For 16 crystals of four elements, the table gives the bulk modulus and minimum optical phonon frequency as PBEsol calculations in ABINIT yield them.

```
crystal    structure  bulk modulus (GPa)  min. optical phonon at Γ (cm⁻¹)
TiTaCN        P4/mmm                 320                           216.36
AlGaB2N4          Cm                 259                           188.18
Al2GaPN2          Cm                 142                           154.21
AlBAsN           R3m                 152                           151.83
LiMgRhSn       F-43m                  97                           146.24
ScAlGa2N4       Cmmm                 230                           141.08
LiMgAgSn       F-43m                  58                           113.17
YScInN3         I4mm                 177                           106.38
Ba2ZrSnO6     P4/mmm                 157                            84.45
InBAsP        Pmn2_1                  89                            54.78
MgPb2SeS2      P-3m1                  63                            49.89
Zn2CdSe2S      I-4m2                  64                            46.91
Zn2HgSe2S      I-4m2                  60                            28.41
Zn3HgSeS3       P3m1                  69                            28.28
RbKIBr        P4/mmm                  13                            27.76
CdMoSiO6        P312                 140                           -41.23
```

The bulk modulus and the minimum optical phonon frequency mostly rise together in this table. Compare CdMoSiO6 with LiMgAgSn: the bulk modulus of CdMoSiO6, 140 GPa, exceeds that of LiMgAgSn, 58 GPa, yet the minimum optical phonon frequency of CdMoSiO6, -41.23 cm⁻¹, is lower than the 113.17 cm⁻¹ of LiMgAgSn. Of the crystals in the table, 6 contain nitrogen. Their mean bulk modulus is 213 GPa, against 81 GPa for the remainder. The table lists imaginary phonon frequencies as negative numbers. Any negative entry therefore marks a structure that is not stable in the form given.